The table lists the density and volume per atom of 12 crystals that contain oxygen, as calculated with PBE in VASP 6.6.1. The mean atomic mass is not a result of the calculations but follows from the chemical formula.

| crystal | density (g/cm³) | mean atomic mass (u) | volume per atom (Å³) |
|---|---|---|---|
| La4TaO (F-43m) | 7.35 | 125 | 28.33 |
| Nd4O (Cmcm) | 7.30 | 119 | 26.97 |
| BiClO (P4/nmm) | 7.14 | 87 | 20.20 |
| Zn4S3O (P-4m2) | 4.32 | 47 | 17.95 |
| MgFe3O (Pm-3m) | 3.85 | 42 | 17.95 |
| Zn7O (P-3m1) | 6.84 | 59 | 14.37 |
| TbSbO4 (Cmmm) | 7.38 | 57 | 12.93 |
| MgSnO2 (C2/m) | 5.70 | 44 | 12.75 |
| Ta3SnO4 (Pm-3m) | 12.03 | 91 | 12.52 |
| MnO (R-3m) | 5.13 | 35 | 11.48 |
| GaO2 (P2_1/c) | 5.37 | 34 | 10.48 |
| CoO (WC type) | 6.62 | 37 | 9.40 |

In most cases, the mean atomic mass is higher where the density is higher. The tendency is not followed by GaO2 and MgFe3O. Although the density of GaO2 is higher (5.37 g/cm³ against 3.85 g/cm³), its mean atomic mass is lower than that of MgFe3O (34 u against 42 u).

The lower density of MgFe3O relative to GaO2 is due to the larger volume per atom of MgFe3O, 17.95 Å³ as opposed to 10.48 Å³, which more than offsets its heavier atoms. La4TaO and TbSbO4 are nearly alike in density (7.35 g/cm³ and 7.38 g/cm³) yet differ clearly in mean atomic mass (125 u and 57 u).